Results for crystals of space group Fmmm that contain tungsten: lattice parameter a and Young's modulus

The values in this table come from PBEsol calculations in the unnamed code and cover the lattice parameter a and Young's modulus of 7 crystals of space group Fmmm that contain tungsten.

| crystal | a (Å) | Young's modulus (GPa) |
|---|---|---|
| Nb3W2 | 3.204 | 213.54 |
| AlW2 | 3.152 | 281.58 |
| TaW6 | 3.167 | 369.77 |
| NbW2Si6 | 4.554 | 405.10 |
| VW2Si6 | 4.493 | 410.83 |
| TaW2Si6 | 4.556 | 411.50 |
| W2MoSi6 | 4.524 | 460.00 |

Where the Young's modulus is higher, the lattice parameter a is mostly larger too. The tendency does not hold between AlW2 and Nb3W2: the Young's modulus is 281.58 GPa for AlW2 and 213.54 GPa for Nb3W2, but the lattice parameter a is 3.152 Å for AlW2 and 3.204 Å for Nb3W2, so AlW2 has the smaller lattice parameter a. In the series VW2Si6 410.83 GPa, NbW2Si6 405.10 GPa, TaW2Si6 411.50 GPa, one element moves down its group, and the Young's modulus rises at some steps and falls at others.